A table of 13 crystals that contain tellurium is given below, with the band gap and density of each. These quantities were computed with r2SCAN, and GPAW was used for the calculations.

\begin{tabular}{lrrr}
\hline
crystal & structure & band gap (eV) & density (g/cm³) \\
\hline
K2Cu2TeSe & P4mm & 0.94 & 4.566 \\
ZnCd3TeS3 & R3m & 1.22 & 5.022 \\
Zn2Cd2Te2SeS & Pmm2 & 1.00 & 5.445 \\
In2CdTe4 & Ama2 & 0.73 & 5.591 \\
Zn6Te5Se & P31m & 1.68 & 5.632 \\
ZnCdTe2 & P-4m2 & 1.38 & 5.704 \\
ScCuTe2 & P3m1 & 0.44 & 5.817 \\
Ti6FeTeS & P-6 & 0.00 & 5.872 \\
Zn5TeC2 & P-62m & 0.19 & 6.028 \\
Cd3PbTe4 & Pm-3m & 0.00 & 7.408 \\
Hg4Te2SeS & P3m1 & 0.00 & 7.637 \\
Ta3Te4 & P6\_3/m & 0.00 & 9.586 \\
TaNbTeC & Imm2 & 0.00 & 10.454 \\
\hline
\end{tabular}

When the crystals are compared in pairs, the one with the higher density usually has the smaller band gap. Not all crystals follow the trend, as Zn6Te5Se and K2Cu2TeSe show. The density is higher for Zn6Te5Se (5.632 g/cm³ versus 4.566 g/cm³), but the band gap of Zn6Te5Se, 1.68 eV, is larger than that of K2Cu2TeSe, 0.94 eV. The 5 crystals that contain zinc have a mean band gap of 1.09 eV. For the others, a mean of 0.26 eV is found. The density of ZnCdTe2 (5.704 g/cm³) is close to that of ScCuTe2 (5.817 g/cm³). Their band gap, however, differs clearly, with 1.38 eV for ZnCdTe2 against 0.44 eV for ScCuTe2.